For 9 crystals of space group P2_1/c, the minimum direct gaps were computed at the PBE0@PBE level with GPAW 26.7.0. The table gives the results. All crystals entered the calculations in structures previously relaxed with PBEsol. Unlike the other columns, the mean atomic mass comes from the formula and not from the calculations.

```
crystal   mean atomic mass (u)  minimum direct gap (eV)
CaGa2As2                    66                      2.4
BaGa2As2                    85                      2.5
SnSiO4                      35                      4.7
SrGa2As2                    75                      2.5
Zn3Sb2O8                    44                      3.7
LiAgF4                      32                      4.5
Zn3P2O8                     30                      6.6
ZrO2                        41                      6.4
Sr2CaWO6                    50                      5.8
```

The minimum direct gap and the mean atomic mass tend to move in opposite directions. Where the minimum direct gap is larger, the mean atomic mass is mostly lower. Compare ZrO2 and LiAgF4: the minimum direct gap is 6.4 eV for ZrO2 and 4.5 eV for LiAgF4, while the mean atomic mass is 41 u and 32 u. Against the tendency, the mean atomic mass of ZrO2 is higher. Among the 3 crystals that contain gallium, the minimum direct gap averages 2.5 eV. Outside this group the average is 5.3 eV. No crystal in the table exceeds the minimum direct gap of Zn3P2O8, and none falls below that of CaGa2As2.